The table lists the maximum atomic spin moment and maximum gap near the Fermi level of 7 point defects in crystals that contain gallium, which I calculated with AM05 in SIESTA. Before these calculations, the structures were relaxed with PBE.

```
crystal	crystal structure	defect	max. spin moment of an atom (μB)	max. gap near the Fermi level (eV)
Al5GaN6	P31m	5.56% C	0.5	3.03
AlGaIn2O6	R3	In vacancy (site 1 of 2), cell of 39 atoms	0.5	1.71
GaIn3O6	R3	In vacancy (site 1 of 3), cell of 39 atoms	0.4	1.11
Al2GaInO6	R3	Al vacancy (site 2 of 2), cell of 39 atoms	0.4	2.41
GaS	–	12.5% As, sheet	0.4	1.58
AlGaO3	R-3	Pb-doped, cell of 40 atoms	0.2	1.76
Ga2O3	R-3c	Zn-doped, cell of 40 atoms	0.1	2.15
```

Across these crystals, the maximum atomic spin moment shows no clear dependence on the maximum gap near the Fermi level.